We calculate density of states near the Fermi level and substitution energy for 14 point defects in crystals that contain titanium with PBE, running VASP, and list the results below.

| crystal | crystal structure | defect | DOS within 0.4 eV of the Fermi level (states/eV per atom) | substitution energy (eV) |
|---|---|---|---|---|
| TiTaWC3 | I4mm | Zr-doped, cell of 30 atoms | 0.3 | −0.3 |
| Ti3WC4 | R-3m | Hf-doped, cell of 32 atoms | 0.3 | 0.1 |
| Ba3Ti2TaO9 | P-3m1 | F-doped, cell of 30 atoms | 0.3 | −0.1 |
| Zr3TiN4 | R-3m | Hf-doped, cell of 32 atoms | 0.4 | −0.1 |
| TiNbInC | P-6m2 | B-doped, cell of 32 atoms | 0.4 | 0.7 |
| ZrTi2N3 | Immm | Hf-doped, cell of 30 atoms | 0.4 | −0.2 |
| TiSi2 | Fddd | Sn-doped, +2.4% biaxial strain in the (001) plane, cell of 36 atoms | 0.4 | 1.1 |
| TiAlC2 | R-3m | S-doped, cell of 28 atoms | 0.4 | −2.1 |
| TiAl3 | I4/mmm | Ta-doped, cell of 32 atoms | 0.4 | 0.6 |
| HfTiBN | R3m | Pb-doped, cell of 28 atoms | 0.3 | 7.1 |
| Ti2NbN3 | P-3m1 | O-doped, cell of 24 atoms | 0.4 | −1.7 |
| TiNbSiGe | Cm | Ta-doped, cell of 32 atoms | 0.5 | 0.7 |
| TiIrO4 | Pmmm | F-doped, cell of 24 atoms | 0.3 | −0.4 |
| ZrTiN2 | R-3m | O-doped, cell of 32 atoms | 0.4 | −1.6 |

The substitution energy spans from −2.1 eV for S-doped TiAlC2 to 7.1 eV for Pb-doped HfTiBN. For this set, knowing the density of states near the Fermi level tells us little about the substitution energy.

The energies listed are for neutral defects, where atoms move to or from the pure elements.